We calculated the maximum atomic spin moment and density of states near the Fermi level of 15 point defects in crystals that contain oxygen. The method was PBEsol, and the program was VASP.

\begin{tabular}{lrrrr}
\hline
crystal & crystal structure & defect & max. spin moment of an atom (μB) & DOS within 0.4 eV of the Fermi level (states/eV per atom) \\
\hline
Gd2BiO2 & I4/mmm & 25\% F & 6.74 & 0.69 \\
Ti2MnFeO6 & R3 & Sn-doped, cell of 40 atoms & 4.28 & 0.43 \\
LiMg6MnO8 & P4/mmm & H-doped, cell of 32 atoms & 3.99 & 0.08 \\
Co2CuBiO4 & C2/m & Mn-doped, cell of 32 atoms & 3.35 & 0.35 \\
SrLaFe2O6 & R32 & B interstitial, cell of 41 atoms & 3.10 & 0.40 \\
Ba2NbFeO6 & P4/mmm & 16.7\% N & 2.83 & 0.31 \\
BaFe2PbO6 & P4/mmm & 16.7\% F & 2.81 & 0.31 \\
InFeO3 & P6\_3/mmc & Fe vacancy, cell of 29 atoms & 2.71 & 0.43 \\
CdCoO2 & R-3m & 14.3\% Ga & 2.48 & 0.64 \\
V3CrO8 & Cmmm & Sc-doped, cell of 24 atoms & 2.27 & 0.34 \\
NbV3O8 & Pmm2 & 6.25\% N & 1.12 & 0.36 \\
MoSn3O8 & Cmmm & 3.12\% P & 1.10 & 0.24 \\
CoPtO2 & R-3m & Co-on-Pt antisite, cell of 28 atoms & 0.90 & 0.35 \\
Mg2VO4 & spinel & Cu-doped, cell of 28 atoms & 0.88 & 0.34 \\
La2MgCoO6 & R-3 & Rh-doped, cell of 40 atoms & 0.72 & 0.42 \\
\hline
\end{tabular}

Within this set, the density of states near the Fermi level does not follow the maximum atomic spin moment in any evident way. Of all crystals listed, Gd2BiO2 with 25% F has the highest density of states near the Fermi level (0.69 states/eV per atom). H-doped LiMg6MnO8 has the lowest density of states near the Fermi level (0.08 states/eV per atom).